I ran PW91 calculations in GPAW for 8 crystals of space group P-3m1. The table gives their volume per atom and density. The mean atomic mass column comes straight from the formula, not from any calculation.

```
crystal    volume per atom (Å³)  mean atomic mass (u)  density (g/cm³)
In3Pt2                    20.73                 146.9             11.8
Al3Pt2                    16.35                  94.2              9.6
HgPb2Se3                  27.89                 142.0              8.5
TiMoN2                     9.89                  43.0              7.2
Zr2CN                     12.55                  52.1              6.9
Al3Co2Rh                  12.36                  50.3              6.8
AlInCu2O4                 12.17                  41.6              5.7
SiGe                      22.01                  50.4              3.8
```

Crystals with a higher mean atomic mass mostly have a larger volume per atom as well. It is a tendency, not a strict rule. Al3Pt2 and SiGe go against this. Al3Pt2 has the higher mean atomic mass, 94.2 u against 50.4 u. Yet its volume per atom is smaller, 16.35 Å³ against 22.01 Å³. Al3Co2Rh has a mean atomic mass of 50.3 u and SiGe one of 50.4 u, nearly the same. The volume per atom is 12.36 Å³ for Al3Co2Rh but 22.01 Å³ for SiGe.